## Computed values: density and mean nearest-neighbour distance of crystals of four elements

This table holds calculated density and mean nearest-neighbour distance for 13 crystals of four elements. The method was MACE-MPA-0+D3(BJ), run in MACE 0.3.16. Unlike the other values, the mean atomic mass is simply worked out from the formula.

```
crystal     structure  density (g/cm³)  mean atomic mass (u)  mean nearest-neighbour distance (Å)
CdHg3I5Br3       Pmm2              5.8                132.37                                 2.75
AlCd2AuTe4      I-42m              6.2                119.90                                 2.70
MgCdI2Br2        Pmm2              4.3                 91.72                                 2.65
Zr2HfTiS8        C222              4.3                 55.44                                 2.45
Al2GaAs2P          Cm              3.9                 50.75                                 2.39
ZnBe3Te3S         R3m              4.9                 63.41                                 2.30
NaAg2PS4      P-42_1m              3.7                 49.74                                 2.25
YSc4InN6         C2/m              5.4                 38.97                                 2.23
Na2CaZrO4        C2/m              3.9                 30.16                                 2.22
Ba2LaTaO6         R-3              7.0                 69.05                                 2.20
Na2ZnSnO4        C2/m              5.3                 36.76                                 2.17
Rb3TaNb2O9         Cm              6.2                 51.14                                 2.10
YNbSi2O8        I-4m2              4.5                 30.50                                 1.73
```

Of all the crystals here, CdHg3I5Br3 has the largest mean nearest-neighbour distance: 2.75 Å. At the other end sits YNbSi2O8, with 1.73 Å. Here mean nearest-neighbour distance and mean atomic mass mostly rise together. A larger mean nearest-neighbour distance usually comes with a higher mean atomic mass. Compare Al2GaAs2P and Ba2LaTaO6. Al2GaAs2P has the larger mean nearest-neighbour distance, 2.39 Å against 2.20 Å. But its mean atomic mass, 50.75 u, is lower than the 69.05 u of Ba2LaTaO6. Whether each crystal can be made is not shown by these calculations. Some exist only on paper.